# Crystals that contain aluminium: maximum zone-centre phonon frequency without LO shift and mean nearest-neighbour distance

The maximum zone-centre phonon frequency without LO shift and mean nearest-neighbour distance listed here for 10 crystals that contain aluminium are calculated values. We obtained them with SevenNet-0 in SevenNet 0.13.0.

```
crystal    structure  max. phonon at Γ, no LO shift (cm⁻¹)  mean nearest-neighbour distance (Å)
Sc3AlO6           Cm                                   695                                1.979
YAl3Te4         I422                                   298                                2.865
Al4Cd           R-3m                                   262                                2.852
Al2SeS        Pmn2_1                                   411                                2.371
Al6CoNiRu       P3m1                                   297                                2.442
La2ScAlO6      P-6m2                                   845                                2.065
LaAl3Ag         I4mm                                   313                                2.730
Al2Mo         I4/mmm                                   285                                2.719
LuAl2BiO6        R32                                   730                                1.983
AlBSbAs           Pm                                   596                                2.256
```

The mean nearest-neighbour distance and the maximum zone-centre phonon frequency without LO shift mostly move in opposite directions: a larger mean nearest-neighbour distance usually comes with a lower maximum zone-centre phonon frequency without LO shift. Compare YAl3Te4 with Al2Mo. Although YAl3Te4 has the larger mean nearest-neighbour distance (2.865 Å, against 2.719 Å), its maximum zone-centre phonon frequency without LO shift of 298 cm⁻¹ is higher than the 285 cm⁻¹ of Al2Mo. Likewise, the mean nearest-neighbour distance of La2ScAlO6 (2.065 Å) is larger than the mean nearest-neighbour distance of Sc3AlO6 (1.979 Å), whereas the maximum zone-centre phonon frequency without LO shift of La2ScAlO6 (845 cm⁻¹) is higher than that of Sc3AlO6 (695 cm⁻¹). The highest maximum zone-centre phonon frequency without LO shift here is that of La2ScAlO6, 845 cm⁻¹, and the lowest is that of Al4Cd, 262 cm⁻¹. Of the crystals in the table, 3 contain oxygen. Their maximum zone-centre phonon frequency without LO shift averages 757 cm⁻¹, while the other crystals average 352 cm⁻¹. Not every crystal here is known to be makeable. These calculations cannot show that, and some of the entries exist only on paper.